I ran PBE calculations in VASP 6.6.1 for 13 crystals that contain antimony, and the table collects the resulting minimum optical phonon frequency, volume per atom and bulk modulus.

```
crystal,structure,min. optical phonon at Γ (cm⁻¹),volume per atom (Å³),bulk modulus (GPa)
Cs2AgSbI6,P4/mmm,-46,45.6,14
AgSbS2,R3m,20,24.1,56
GaIn4Sb3As2,R3m,26,32.6,41
Al2In3SbAs4,R3m,28,28.4,51
Ga3InSb4,Pm,31,31.6,42
In4SbP3,Amm2,34,28.8,51
Al4BiSb3,P-4m2,43,31.0,47
Ga2SbAs,P3m1,45,26.9,51
Li3Sb,P6_3/mmc,53,19.8,29
Al4SbAsP2,Pmm2,71,23.6,68
AlBSb2,P-4m2,73,24.1,66
SrCuSb,half-Heusler,108,26.4,46
Zr2Co2BiSb,R3m,112,19.5,127
```

Crystals with a higher minimum optical phonon frequency mostly turn out to have a smaller volume per atom. The tendency does not hold for Al4BiSb3 compared with AgSbS2. Although the minimum optical phonon frequency of Al4BiSb3 is higher (43 cm⁻¹ against 20 cm⁻¹), its volume per atom, 31.0 Å³, is larger than the 24.1 Å³ of AgSbS2. The minimum optical phonon frequencies range from −46 cm⁻¹ for Cs2AgSbI6 up to 112 cm⁻¹ for Zr2Co2BiSb.

I should mention that PBE usually overestimates volumes slightly, and the densities therefore come out slightly too low. Where the table shows a negative phonon frequency, the value is in fact imaginary, which signals that the structure cannot remain stable in this form.